Calculated formation energy, density of states near the Fermi level and Fermi velocity for crystals that contain indium

Here are formation energy, density of states near the Fermi level and Fermi velocity for 12 crystals that contain indium. Every value was calculated with PBEsol, using GPAW.

```
crystal    structure  formation energy (eV/atom)  DOS within 0.2 eV of the Fermi level (states/eV per atom)  mean Fermi velocity (×10⁵ m/s)
InS        NiAs type                       -0.42                                                      0.323                           6.800
Li2InCd        F-43m                       -0.33                                                      0.251                          11.048
InS        CsCl type                       -0.22                                                      0.240                          11.116
LiMgIn2        F-43m                       -0.12                                                      0.488                           9.254
InAgAuSb        P3m1                       -0.10                                                      0.331                           9.708
V2In          I4/mmm                        0.00                                                      0.732                           3.368
InCd3     Cu3Au type                        0.03                                                      0.328                          14.709
In2CuSn           Pm                        0.04                                                      0.362                           8.925
InAs          P4/mmm                        0.14                                                      0.511                          10.950
In3Cu         I4/mmm                        0.16                                                      0.417                          12.734
In2SbN        P4/mmm                        0.79                                                      0.572                           5.387
InC        rock salt                        1.42                                                      0.507                           7.937
```

Crystals with a higher density of states near the Fermi level mostly have a higher formation energy as well, though not in every case. Compare V2In with In3Cu: V2In has the higher density of states near the Fermi level, 0.732 states/eV per atom against 0.417 states/eV per atom, while its formation energy of 0.00 eV/atom is lower than the 0.16 eV/atom of In3Cu. LiMgIn2 and InCd3 break the pattern as well. The density of states near the Fermi level of LiMgIn2 is higher, at 0.488 states/eV per atom compared with 0.328 states/eV per atom, but its formation energy (-0.12 eV/atom) is lower than that of InCd3 (0.03 eV/atom). For InS (NiAs type) the formation energy is -0.42 eV/atom, the lowest in the set, whereas InC reaches 1.42 eV/atom, the highest.